Listed below are 6 point defects in crystals that contain germanium together with their density of states near the Fermi level, substitution energy, change in volume per atom and distance to the site's neighbours, as calculated with r2SCAN in VASP 6.6.1.

| crystal | crystal structure | defect | DOS within 0.4 eV of the Fermi level (states/eV per atom) | substitution energy (eV) | change in volume (%) | mean distance to neighbours (Å) |
|---|---|---|---|---|---|---|
| Si4GeC | P3m1 | Al-doped, cell of 24 atoms | 0.104 | 0.092 | -0.60 | 1.97 |
| PdIrGe | P4/nmm | Si-doped, cell of 24 atoms | 0.591 | -0.901 | -0.49 | 2.39 |
| W3Si5Ge | Fmm2 | Mo-doped, cell of 27 atoms | 0.113 | -0.509 | -0.03 | 2.63 |
| Ge | diamond | Sn-doped, cell of 32 atoms | 0.019 | 0.257 | 1.45 | 2.60 |
| V3Ge | Pm-3n | Sb-doped, cell of 32 atoms | 1.139 | 0.528 | 1.47 | 2.73 |
| Si7Ge | R3 | Bi-doped, cell of 32 atoms | 0.157 | 1.244 | 2.04 | 2.69 |

In this set, no crystal exceeds Sb-doped V3Ge in distance to the site's neighbours (2.73 Å), and none falls below Al-doped Si4GeC (1.97 Å). Crystals with a larger change in volume per atom mostly show a larger distance to the site's neighbours too, even if a few do not follow this pattern. A counterexample is provided by Sn-doped Ge and Mo-doped W3Si5Ge. With a change in volume per atom of 1.45 %, Sn-doped Ge lies above Mo-doped W3Si5Ge at -0.03 %, but its distance to the site's neighbours, at 2.60 Å, is smaller than the 2.63 Å found for Mo-doped W3Si5Ge.